# Crystals that contain palladium: density, formation energy and volume per atom

For 11 crystals that contain palladium, the table gives the density, formation energy and volume per atom obtained from HSE06 calculations in the unnamed plane-wave code. The mean atomic mass is not a calculated result but follows from the formula.

| crystal | density (g/cm³) | formation energy (eV/atom) | mean atomic mass (u) | volume per atom (Å³) |
|---|---|---|---|---|
| In7Au4Pd (P-43m) | 10.2 | -0.24 | 142 | 23.010 |
| In2Au2PdSb (R3m) | 10.4 | -0.21 | 142 | 22.654 |
| In8CoCuPd2 (I4/mmm) | 8.3 | -0.23 | 104 | 21.016 |
| InPd2Sn (P4/mmm) | 10.0 | -0.42 | 112 | 18.614 |
| NiAuPdSn (P3m1) | 11.0 | -0.09 | 120 | 18.131 |
| Ti2Pd (P4/nmm) | 6.9 | -0.37 | 67 | 16.262 |
| Ti3Pd (Pm-3n) | 6.5 | -0.36 | 63 | 15.934 |
| PdIrGe2 (Pmc2_1) | 11.8 | -0.56 | 111 | 15.682 |
| Ta2Pd5Ir5 (P2/m) | 17.4 | -0.33 | 155 | 14.720 |
| PdIrO2 (R-3m) | 11.1 | -0.52 | 83 | 12.422 |
| CoPdO2 (R-3m) | 8.1 | -1.09 | 49 | 10.153 |

Among these crystals, NiAuPdSn has the highest formation energy, at -0.09 eV/atom, while CoPdO2 has the lowest, at -1.09 eV/atom. The formation energy and the volume per atom tend to rise together: crystals with a higher formation energy mostly show a larger volume per atom. Compare NiAuPdSn and In7Au4Pd. Although the formation energy of NiAuPdSn is higher (-0.09 eV/atom against -0.24 eV/atom), its volume per atom (18.131 Å³) is smaller than the 23.010 Å³ of In7Au4Pd. The 3 crystals that contain gold have a mean formation energy of -0.18 eV/atom, the others one of -0.49 eV/atom.